We calculated the formation energy, shear modulus and volume per atom of 10 crystals that contain titanium with MACE-MPA-0 in MACE. The results are collected in the table below.

| crystal | structure | formation energy (eV/atom) | shear modulus (GPa) | volume per atom (Å³) |
|---|---|---|---|---|
| ZrTiSi2 | Pmc2_1 | −0.8250 | 96 | 16.4 |
| TiTaZnSi | Fmmm | −0.2904 | 50 | 15.2 |
| Ti5NiPd2Si8 | Pm | −0.5311 | 38 | 14.5 |
| Ti2MnAl2FePt2 | P-4m2 | −0.7024 | 61 | 13.8 |
| Ti2TaAl3Co6 | Pmm2 | −0.3521 | 67 | 12.8 |
| TiTaNb2O8 | Pmmm | −2.7876 | 73 | 11.9 |
| Zr2TiN3 | P-3m1 | −1.7144 | 130 | 11.4 |
| HfTiN2 | P4/nmm | −1.7859 | 137 | 10.8 |
| ZrTiMoN3 | P3m1 | −1.2158 | 98 | 10.8 |
| TiMo3C4 | P-6m2 | −0.1134 | 132 | 10.4 |

The volume per atom and the shear modulus tend to move in opposite directions: a larger volume per atom usually goes with a lower shear modulus. The tendency does not hold for ZrTiSi2 and Ti2MnAl2FePt2. For ZrTiSi2, the volume per atom is 16.4 Å³ and the shear modulus is 96 GPa. For Ti2MnAl2FePt2, they are 13.8 Å³ and 61 GPa. So ZrTiSi2 has the larger volume per atom but the higher shear modulus. The highest shear modulus in the table belongs to HfTiN2 (137 GPa), and the lowest to Ti5NiPd2Si8 (38 GPa).